### Calculated band gap, density and volume per atom for crystals that contain sulfur

The table holds calculated band gap, density and volume per atom. It covers 10 crystals that contain sulfur. The calculations used PBEsol+D3(BJ) in GPAW. The mass column needs no calculation. The formula fixes it.

| crystal | structure | band gap (eV) | density (g/cm³) | volume per atom (Å³) | mean atomic mass (u) |
|---|---|---|---|---|---|
| CuS | zinc blende | 0.00 | 4.81 | 16.508 | 48 |
| Zn3BeS4 | P3m1 | 2.67 | 3.95 | 17.515 | 42 |
| ZnCuS2 | P-4m2 | 0.00 | 4.56 | 17.558 | 48 |
| NaLiS2 | P6_3/mmc | 0.82 | 2.16 | 18.086 | 24 |
| SeS | P4/mmm | 0.00 | 4.99 | 18.485 | 56 |
| Cu2SnS3 | Cc | 0.00 | 4.98 | 19.012 | 57 |
| MgS2 | P6_3/mmc | 0.87 | 2.49 | 19.619 | 29 |
| Ga2Cu2TeS3 | C2 | 0.64 | 5.14 | 19.814 | 61 |
| BaS | rock salt | 1.91 | 4.55 | 30.903 | 85 |
| K2S | antifluorite | 2.49 | 1.97 | 31.023 | 37 |

The highest density belongs to Ga2Cu2TeS3, at 5.14 g/cm³. The lowest density belongs to K2S, at 1.97 g/cm³. The density and the mean atomic mass tend to rise together. A higher density usually comes with a higher mean atomic mass. Not every pair fits. For SeS the density is 4.99 g/cm³ and the mean atomic mass is 56 u. For BaS they are 4.55 g/cm³ and 85 u. The mean atomic mass of SeS is lower, although its density is higher. The atoms of BaS are heavier on average, yet BaS is less dense than SeS. The reason is volume. The volume per atom is 30.903 Å³ for BaS and 18.485 Å³ for SeS. Density is mean atomic mass over volume per atom, so the larger volume decides it.